We ran PBEsol in the unnamed code on 9 tantalum-doped crystals. What came out is the density of states near the Fermi level and substitution energy you see in the table.

```json
[
  {"crystal": "Ge", "crystal structure": "diamond", "defect": "Ta-doped, cell of 32 atoms", "DOS within 0.4 eV of the Fermi level (states/eV per atom)": 0.198, "substitution energy (eV)": 3.340},
  {"crystal": "ZrHfN", "crystal structure": "Pmn2_1", "defect": "Ta-doped, cell of 24 atoms", "DOS within 0.4 eV of the Fermi level (states/eV per atom)": 0.446, "substitution energy (eV)": 0.595},
  {"crystal": "Au5Sn", "crystal structure": "R32", "defect": "Ta-doped, cell of 24 atoms", "DOS within 0.4 eV of the Fermi level (states/eV per atom)": 0.353, "substitution energy (eV)": 0.410},
  {"crystal": "ZrNi2Si2", "crystal structure": "I4/mmm", "defect": "Ta-doped, cell of 25 atoms", "DOS within 0.4 eV of the Fermi level (states/eV per atom)": 0.600, "substitution energy (eV)": 1.662},
  {"crystal": "Ti4Si3Ge", "crystal structure": "Fmmm", "defect": "Ta-doped, cell of 32 atoms", "DOS within 0.4 eV of the Fermi level (states/eV per atom)": 0.611, "substitution energy (eV)": 0.715},
  {"crystal": "ZrTe", "crystal structure": "WC type", "defect": "Ta-doped, cell of 36 atoms", "DOS within 0.4 eV of the Fermi level (states/eV per atom)": 0.343, "substitution energy (eV)": 2.267},
  {"crystal": "TiAl2W3C2", "crystal structure": "P3m1", "defect": "Ta-doped, cell of 32 atoms", "DOS within 0.4 eV of the Fermi level (states/eV per atom)": 0.444, "substitution energy (eV)": -1.089},
  {"crystal": "ThWB4", "crystal structure": "Cmmm", "defect": "Ta-doped, cell of 24 atoms", "DOS within 0.4 eV of the Fermi level (states/eV per atom)": 0.244, "substitution energy (eV)": -0.646},
  {"crystal": "NiSi2", "crystal structure": "fluorite", "defect": "Ta-doped, cell of 24 atoms", "DOS within 0.4 eV of the Fermi level (states/eV per atom)": 0.378, "substitution energy (eV)": 3.013}
]
```

What about the substitution energy and the density of states near the Fermi level? In this table I don't see a clear link between them.

We treat neutral defects only. Atoms are exchanged with the pure elements when we compute the energies.